## Calculated distance to the site's neighbours, maximum atomic spin moment and maximum gap near the Fermi level for antimony-doped crystals

Values of distance to the site's neighbours, maximum atomic spin moment and maximum gap near the Fermi level for 12 antimony-doped crystals are given below. They were computed with the unnamed code using r2SCAN.

| crystal | crystal structure | defect | mean distance to neighbours (Å) | max. spin moment of an atom (μB) | max. gap near the Fermi level (eV) |
|---|---|---|---|---|---|
| MgRhF6 | R-3 | Sb-doped, cell of 32 atoms | 1.89 | 0.424 | 2.083 |
| Hf3SiO8 | Immm | Sb-doped, cell of 48 atoms | 2.09 | 0.147 | 2.076 |
| MgSiN2 | Pna2_1 | Sb-doped, cell of 32 atoms | 2.41 | 0.210 | 1.028 |
| Mg2SiO4 | spinel | Sb-doped, cell of 56 atoms | 2.31 | 0.190 | 1.616 |
| HfSiO4 | I4_1/amd | Sb-doped, cell of 48 atoms | 1.93 | 0.136 | 2.962 |
| KZn2BBr2O3 | R32 | Sb-doped, cell of 63 atoms | 2.23 | 0.204 | 2.571 |
| Zr2HfTiO8 | C222 | Sb-doped, cell of 36 atoms | 2.06 | 0.185 | 3.012 |
| Ga2Te3 | I4_1md | Sb-doped, cell of 30 atoms | 2.64 | 0.372 | 0.457 |
| K2PtCl4 | P4/mmm | Sb-doped, cell of 28 atoms | 2.65 | 0.289 | 1.212 |
| Ba2YInTe5 | Cmc2_1 | Sb-doped, cell of 36 atoms | 3.09 | 0.355 | 0.457 |
| SiO2 | I-42d | Sb-doped, cell of 48 atoms | 1.98 | 0.158 | 2.943 |
| Si3GeO8 | C2 | Sb-doped, cell of 48 atoms | 1.95 | 0.203 | 2.312 |

Maximum atomic spin moment: maximum 0.424 μB for Sb-doped MgRhF6, minimum 0.136 μB for Sb-doped HfSiO4. In most cases, the larger the maximum gap near the Fermi level, the smaller the maximum atomic spin moment. The tendency does not hold for Sb-doped MgRhF6 compared with Sb-doped MgSiN2. Although Sb-doped MgRhF6 has the larger maximum gap near the Fermi level (2.083 eV, against 1.028 eV for Sb-doped MgSiN2), its maximum atomic spin moment of 0.424 μB is larger than the 0.210 μB of Sb-doped MgSiN2.